For 13 crystals of space group P6_3/mmc we calculated the formation energy and net spin moment per atom outside the frozen 4f shells with PBE in VASP, and the results are gathered in the table below.

\begin{tabular}{lrr}
\hline
crystal & formation energy (eV/atom) & net moment per atom, without frozen 4f (μB) \\
\hline
Er3Ni7B2 & -0.54 & 0.00 \\
PrCd2Co6Cu3 & 0.07 & 0.70 \\
DyNi9Au2 & -0.13 & 0.29 \\
Er2Ni3Ru & -0.42 & 0.00 \\
ErCrSi3 & -0.43 & 0.26 \\
PrFe5Ge & -0.02 & 1.44 \\
TbNi5Sn & -0.37 & 0.01 \\
Sm2CrFe3 & 0.13 & 0.45 \\
TmNiAs & -1.04 & 0.00 \\
ErNi9P5 & -0.62 & 0.00 \\
PrIn2Co6Cu3 & 0.01 & 0.64 \\
PrVSi3 & -0.54 & 0.00 \\
Nd2NiAs2 & -1.22 & 0.00 \\
\hline
\end{tabular}

On the whole, the formation energy follows the net spin moment per atom outside the frozen 4f shells: where the net spin moment per atom outside the frozen 4f shells is larger, the formation energy tends to be higher too. One exception to this is PrFe5Ge, which has a larger net spin moment per atom outside the frozen 4f shells than Sm2CrFe3 (1.44 μB against 0.45 μB), yet its formation energy of -0.02 eV/atom is lower than the 0.13 eV/atom of Sm2CrFe3.